### Computed mean nearest-neighbour distance, density and density of states near the Fermi level of crystals of two elements

We consider 11 crystals of two elements. Their mean nearest-neighbour distance, density and density of states near the Fermi level were computed in the unnamed code at the r2SCAN+rVV10 level and are listed below.

```
crystal           mean nearest-neighbour distance (Å)  density (g/cm³)  DOS within 0.2 eV of the Fermi level (states/eV per atom)
ZrPt (CsCl type)                                 2.89           12.858                                                       0.91
Ru3Mo (P6_3/mmc)                                 2.67           11.950                                                       0.96
Ti5Ir3 (P4/mmm)                                  2.68           11.279                                                       0.58
Cu4Mo (I4/m)                                     2.48            9.485                                                       0.78
NbN (NiAs type)                                  2.21            8.376                                                       0.18
TiCu (P4/nmm)                                    2.57            6.624                                                       0.58
NiSi (P2_13)                                     2.33            6.518                                                       0.31
Al3Rh2 (P-3m1)                                   2.50            6.274                                                       0.55
NiSi (Pnma)                                      2.26            6.098                                                       0.25
Al3Co2 (P-3m1)                                   2.40            4.972                                                       0.75
Al2Cu (P2_1/m)                                   2.58            4.614                                                       0.27
```

- The mean nearest-neighbour distance and the density of states near the Fermi level tend to rise together. Where the mean nearest-neighbour distance is larger, the density of states near the Fermi level is mostly higher too.
- Al2Cu is an exception. Its mean nearest-neighbour distance is larger than that of Al3Co2 (2.58 Å against 2.40 Å). Yet its density of states near the Fermi level, 0.27 states/eV per atom, is lower than that of Al3Co2, 0.75 states/eV per atom.
- Of all entries, Ru3Mo has the highest density of states near the Fermi level (0.96 states/eV per atom). At the other end stands NbN, with 0.18 states/eV per atom.
- Compare Ru3Mo and Ti5Ir3. Their mean nearest-neighbour distance is nearly the same, 2.67 Å and 2.68 Å. Their density of states near the Fermi level, however, differs clearly: 0.96 states/eV per atom and 0.58 states/eV per atom.